**Maximum zone-centre phonon frequency without LO shift and density across crystals of space group P6_3/mmc that contain sulfur**

Calculations with LDA, run in SIESTA 5.4.2, supply the maximum zone-centre phonon frequency without LO shift and density of the 7 crystals of space group P6_3/mmc that contain sulfur in the table.

| crystal | max. phonon at Γ, no LO shift (cm⁻¹) | density (g/cm³) |
|---|---|---|
| MoS2 | 477.4 | 5.23 |
| WS2 | 443.2 | 8.10 |
| ScInS3 | 424.2 | 3.85 |
| NaLiS2 | 398.9 | 2.18 |
| GaS | 372.3 | 4.07 |
| InS | 301.8 | 4.84 |
| NaAuS | 189.3 | 7.16 |

The maximum zone-centre phonon frequency without LO shift and the density show no clear relation in this table. WS2 has the highest density in the table, 8.10 g/cm³, and NaLiS2 the lowest, 2.18 g/cm³.